## Table of lattice parameter c and Poisson's ratio for crystals of space group I-42m

For 9 crystals of space group I-42m, the lattice parameter c and Poisson's ratio were calculated with PBE using CP2K, and the results are given below.

| crystal | c (Å) | Poisson's ratio |
|---|---|---|
| GaCd2CuS4 | 11.44 | 0.3285 |
| In4SbAs2P | 12.47 | 0.2786 |
| BaSrZr2O6 | 8.48 | 0.2441 |
| Al4SbAs2P | 11.57 | 0.2475 |
| BaSrHf2O6 | 8.35 | 0.2308 |
| HfCu2HgS4 | 11.02 | 0.3843 |
| Mg4TeSe2S | 12.10 | 0.3311 |
| Ga4SbAs2P | 11.60 | 0.2271 |
| Al2GaInSb4 | 12.64 | 0.2527 |

The Poisson's ratio ranges from 0.2271 for Ga4SbAs2P to 0.3843 for HfCu2HgS4. Across the table, knowing the Poisson's ratio of a crystal says little about its lattice parameter c. In the series Al4SbAs2P 0.2475, Ga4SbAs2P 0.2271, In4SbAs2P 0.2786, one element moves down its group, but the Poisson's ratio neither rises nor falls throughout.